Crystals of space group Cm and their computed formation energy, mean nearest-neighbour distance and band gap

Here is what I got for 15 crystals of space group Cm. The table lists their formation energy, mean nearest-neighbour distance and band gap, all calculated with PBE+D3(BJ) in CP2K.

```
crystal      formation energy (eV/atom)  mean nearest-neighbour distance (Å)  band gap (eV)
Li3PSeS3                         -0.970                                2.201            2.4
MgZn2CdS4                        -0.975                                2.378            1.9
Ge2SeS3                          -0.320                                2.275            1.2
InBiS3                           -0.460                                2.605            0.9
Al4SbAs2P                        -0.345                                2.434            0.9
Cd3TeSeS                         -0.512                                2.632            0.5
Cd3Te2Se                         -0.405                                2.735            0.4
Ga5SbAs3P                        -0.280                                2.448            0.2
AlInTlAs3                        -0.126                                2.533            0.0
InB4P5                           -0.199                                2.018            0.0
As2P5I3                          -0.004                                2.507            0.0
GaB3As2N2                        -0.179                                1.678            0.0
Al4B4P7N                         -0.224                                1.990            0.0
AlGa4In3Sb8                      -0.050                                2.700            0.0
Al3In2As4N                       -0.285                                2.291            0.0
```

I get the highest formation energy for As2P5I3, -0.004 eV/atom, and the lowest formation energy for MgZn2CdS4, -0.975 eV/atom. The band gap and the formation energy run against each other fairly well: a larger band gap mostly means a lower formation energy, with some exceptions. I'd point to Ge2SeS3 and Cd3TeSeS as one exception. The band gap is 1.2 eV for Ge2SeS3 and 0.5 eV for Cd3TeSeS, while the formation energy is -0.320 eV/atom for Ge2SeS3 and -0.512 eV/atom for Cd3TeSeS, so the formation energy of Ge2SeS3 is higher despite its larger band gap. Averaged over the 5 crystals that contain sulfur, the formation energy is -0.647 eV/atom. For the rest it is -0.210 eV/atom.

I would expect the measured band gaps to be larger, since PBE+D3(BJ) usually underestimates them. As a caveat, this kind of calculation can't tell which of these crystals can be made, and a few exist only on paper.